The following data cover 7 crystals of the CsCl type. For each crystal they give the maximum zone-centre phonon frequency without LO shift, density of states near the Fermi level and lattice parameter a, calculated with r2SCAN+rVV10 in the unnamed code.

```
crystal  max. phonon at Γ, no LO shift (cm⁻¹)  DOS within 0.2 eV of the Fermi level (states/eV per atom)  a (Å)
AlRh                                    295.0                                                        0.2   2.97
AlRu                                    327.9                                                        0.7   2.98
LiAg                                    336.2                                                        0.3   3.11
CdAg                                    136.9                                                        0.2   3.32
ScAg                                    169.0                                                        0.7   3.40
GdAg                                    111.9                                                        1.0   3.63
LaAg                                    100.6                                                        0.9   3.79
```

The data show a tendency for the lattice parameter a and the density of states near the Fermi level to move together. A crystal with a larger lattice parameter a mostly has a higher density of states near the Fermi level. CdAg runs against this tendency when compared with AlRu. Its lattice parameter a is larger, with 3.32 Å as opposed to 2.98 Å. Its density of states near the Fermi level, however, is lower, with 0.2 states/eV per atom as opposed to 0.7 states/eV per atom. A similar lattice parameter a does not imply a similar density of states near the Fermi level. AlRh and AlRu have lattice parameters a of 2.97 Å and 2.98 Å but densities of states near the Fermi level of 0.2 states/eV per atom and 0.7 states/eV per atom.